The table below lists the band gaps of 13 crystals that contain thallium, as calculated with HSEsol in VASP. The crystal structures used here had previously been relaxed with PBEsol. The mean atomic mass listed for each crystal is fixed by its formula rather than computed.

```
crystal       structure  band gap (eV)  mean atomic mass (u)
Tl2BiAsCl8         Immm           1.83                 81.36
TlAgI2           I4/mcm           1.83                141.51
KLi3Tl2I3Br3         Cm           3.24                 90.76
ScTlSeS          P2_1/m           1.00                 90.09
ScTlSe2            R-3m           1.06                101.82
LiTlIBr             R3m           2.48                104.53
InTlAg2I4          I422           1.26                130.32
Tl2BrCl          P4/mmm           2.52                131.03
Tl2Au2SnS4         Ibam           1.62                116.63
TlAsCl4            Cmmm           1.59                 70.18
Tl2IBr           P4/mmm           2.10                153.89
TlCl          rock salt           2.82                119.91
CsTlF2           P4/mmm           4.04                 93.82
```

No tendency linking the band gap to the mean atomic mass could be identified from these data. The smallest band gap was calculated for ScTlSeS, 1.00 eV, whereas CsTlF2 reaches the largest band gap in the set, 4.04 eV. The band gap hardly distinguishes Tl2Au2SnS4 from TlAsCl4, at 1.62 eV and 1.59 eV, whereas their mean atomic masses differ markedly, 116.63 u against 70.18 u.

The calculations do not establish that every crystal listed can be made. Some of them are purely hypothetical.